### Films that contain tin: work function and density of states near the Fermi level

The table gives work function and density of states near the Fermi level of 7 films that contain tin. These are calculated values, obtained with AM05 in SIESTA. Before these calculations, the structures were relaxed with PBE.

| crystal | crystal structure | film | work function (eV) | DOS within 0.2 eV of the Fermi level (states/eV per atom) |
|---|---|---|---|---|
| Y2AlGe2Sn(100) | C2/m | 15.6 Å | 2.5 | 0.436 |
| Ti4Si3Sn(001) | – | 10 Å, Sn at the surface | 3.7 | 0.623 |
| Ti3Sn(0001) | P6_3/mmc | 9.5 Å | 3.9 | 1.510 |
| CuSn4(110) | Ccce | 11.4 Å | 4.0 | 0.460 |
| Ge2Sn(10-11) | P-3m1 | 7.0 Å, H-capped | 4.1 | 0.042 |
| Ni3Au2Sn2(001) | C2/m | 15.1 Å | 4.2 | 0.735 |
| TiSnTe4(110) | Imma | 11.4 Å | 4.6 | 0.467 |

No clear link between the work function and the density of states near the Fermi level appears in these results.